**Results for crystals of space group I4/mmm: effective hole mass, static permittivity, volume per atom and formation energy**

Below are 6 crystals of space group I4/mmm. For each, the effective hole mass, static permittivity, volume per atom and formation energy were calculated with r2SCAN, using the unnamed code.

| crystal | hole mass (mₑ) | static relative permittivity | volume per atom (Å³) | formation energy (eV/atom) |
|---|---|---|---|---|
| BaO2 | 2.872 | 13.99 | 16.594 | -2.0883 |
| K2Na3Cl5 | 2.356 | 8.05 | 26.091 | -2.1175 |
| Sr2CaMgF8 | 2.279 | 12.26 | 13.886 | -4.0332 |
| Sr2SiO4 | 1.201 | 17.44 | 12.000 | -3.0673 |
| Th2SeN2 | 0.444 | 47.80 | 20.602 | -2.1709 |
| Th2TeN2 | 0.380 | 31.82 | 22.185 | -2.0882 |

On the whole, the effective hole mass is smaller where the static permittivity is higher. This is a tendency, not a law. Compare BaO2 and K2Na3Cl5. The static permittivity of BaO2 is higher, at 13.99 against 8.05. Yet its effective hole mass is larger: 2.872 mₑ against 2.356 mₑ. Of all entries, Th2SeN2 has the highest static permittivity (47.80). At the other end stands K2Na3Cl5, with 8.05.